This memo collects calculated maximum shift of a host atom and maximum atomic spin moment for 6 point defects in crystals that contain silicon. The calculations were run with PBEsol in VASP.

| crystal | crystal structure | defect | max. shift of a host atom (Å) | max. spin moment of an atom (μB) |
|---|---|---|---|---|
| KAlSiO4 | P6_3 | Al vacancy, cell of 41 atoms | 0.40 | 0.5 |
| Mg2TiSiO6 | R3 | Ti vacancy, cell of 39 atoms | 0.31 | 0.5 |
| Sc2ZnSiO6 | P2_1/c | Si-on-Zn antisite, cell of 40 atoms | 0.29 | 0.2 |
| SiGeN2O | Cm | N vacancy (next to 2 Ge and 1 Si), cell of 29 atoms | 0.25 | 0.2 |
| Zn4Si3GeN8 | P1 | N vacancy (site 2 of 8), cell of 31 atoms | 0.17 | 0.2 |
| TiSi2O6 | C222 | Ti vacancy, cell of 35 atoms | 0.12 | 0.7 |

Knowing the maximum shift of a host atom of a crystal in this table says little about its maximum atomic spin moment.